### Table of gap between filled and empty levels and defect formation energy for point defects in crystals that contain selenium

The following 10 point defects in crystals that contain selenium were calculated with r2SCAN+D3(BJ), using VASP. For each crystal the table shows the gap between filled and empty levels and defect formation energy.

| crystal | crystal structure | defect | gap between filled and empty levels (eV) | defect formation energy (eV) |
|---|---|---|---|---|
| BiSe | P-3m1 | Bi vacancy (site 3 of 3), cell of 35 atoms | 0.0 | 1.8 |
| ZrHfSe2S2 | Pm | Hf interstitial, cell of 25 atoms | 0.0 | -1.3 |
| Al4TeSeS2 | P3m1 | S vacancy (site 2 of 2), cell of 71 atoms | 0.5 | 4.5 |
| WMo3Se8 | P-6m2 | W-on-Mo antisite (site 1 of 2), cell of 48 atoms | 1.0 | 0.4 |
| HfSeS | P3m1 | Hf vacancy (site 5 of 5), cell of 44 atoms | 0.7 | 7.9 |
| MoSeS | Pnma | S vacancy, cell of 23 atoms | 0.3 | 3.5 |
| GaIn3Se3S | P3m1 | Ga vacancy, cell of 31 atoms | 0.0 | 2.6 |
| Zr3Se4S2 | P-3m1 | Se-on-Zr antisite (next to 6 Se), cell of 36 atoms | 0.7 | 5.7 |
| Ga2TeSe | P6_3mc | Se-on-Te antisite, cell of 32 atoms | 0.9 | -0.6 |
| Sb2Se3 | Pnma | Sb vacancy (6-fold site), cell of 39 atoms | 0.0 | 3.0 |

The defect formation energy and the gap between filled and empty levels do not appear to be related in any clear way for these crystals.

Each defect is neutral, and its energy is taken relative to the pure elements with which atoms are exchanged.